Table of magnetocrystalline anisotropy energy, orbital moment of the most magnetic element, net spin moment per atom and Young's modulus for crystals that contain iron

We calculated the magnetocrystalline anisotropy energy, orbital moment of the most magnetic element, net spin moment per atom and Young's modulus of 8 crystals that contain iron with PBEsol, using the unnamed code, and list them in the following table.

```
crystal     structure  magnetic anisotropy, positive for an easy axis (meV/atom)  orbital moment of the most magnetic element (μB)  net moment per atom (μB)  Young's modulus (GPa)
FeCu3Se2S2       Cmm2                                                     0.0980                                             0.060                     0.375                  52.03
FeCu3Se4        P-43m                                                     0.0000                                             0.070                     0.375                  45.61
FeCu3Se2S2      P-42m                                                    −0.0133                                             0.039                     0.375                  50.67
Al3Fe2Ni3        Amm2                                                     0.0409                                             0.043                     0.527                 159.76
ZnFe2Co4Si     P4/mmm                                                    −0.0022                                             0.048                     1.244                 267.29
ZnFe2Co4Si     P4/nmm                                                     0.0161                                             0.051                     1.250                 265.00
Fe6Si2B         P-62m                                                     0.0228                                             0.045                     1.329                 260.61
Mn4FeCo3       P4/mmm                                                    −0.0107                                             0.017                     1.864                 284.38
```

The Young's modulus is usually higher where the net spin moment per atom is larger. Compared with ZnFe2Co4Si (P4/mmm), Fe6Si2B has a larger net spin moment per atom (1.329 μB versus 1.244 μB) and yet a lower Young's modulus (260.61 GPa versus 267.29 GPa). Averaged over the 3 crystals that contain copper, the Young's modulus is 49.44 GPa, against 247.41 GPa for the rest.